For this exercise we computed the maximum zone-centre phonon frequency without LO shift and lattice parameter a of 10 crystals of space group P6_3mc that contain carbon with PBE, using VASP, and collected the results in the following table. The column with the mean atomic mass is derived from the formula and does not come from the calculations.

| crystal | mean atomic mass (u) | max. phonon at Γ, no LO shift (cm⁻¹) | a (Å) |
|---|---|---|---|
| MoSiC2 | 37.0 | 760.0 | 3.114 |
| TiSi2C3 | 23.3 | 840.0 | 3.158 |
| ZrSi2C3 | 30.6 | 843.7 | 3.233 |
| VGaC2 | 36.2 | 850.0 | 3.295 |
| NbAlC2 | 36.0 | 830.3 | 3.404 |
| NbGaC2 | 46.7 | 798.0 | 3.420 |
| TaGaC2 | 68.7 | 815.9 | 3.424 |
| NbInC2 | 57.9 | 816.6 | 3.569 |
| NbTlC2 | 80.3 | 753.0 | 3.615 |
| HfC | 95.3 | 653.7 | 3.664 |

Of all the crystals here, VGaC2 has the highest maximum zone-centre phonon frequency without LO shift (850.0 cm⁻¹), while HfC has the lowest (653.7 cm⁻¹). There is a general tendency in the table for the mean atomic mass to decrease as the maximum zone-centre phonon frequency without LO shift increases.

Contrary to this tendency, VGaC2 has a higher maximum zone-centre phonon frequency without LO shift than TiSi2C3 (850.0 cm⁻¹ against 840.0 cm⁻¹), while its mean atomic mass is higher (36.2 u against 23.3 u). Compare MoSiC2 and NbTlC2: their maximum zone-centre phonon frequency without LO shift is almost the same (760.0 cm⁻¹ and 753.0 cm⁻¹), but their mean atomic mass clearly differs, 37.0 u against 80.3 u. The series VGaC2 850.0 cm⁻¹, NbGaC2 798.0 cm⁻¹, TaGaC2 815.9 cm⁻¹ shows that moving one element down its group does not shift the maximum zone-centre phonon frequency without LO shift consistently in one direction.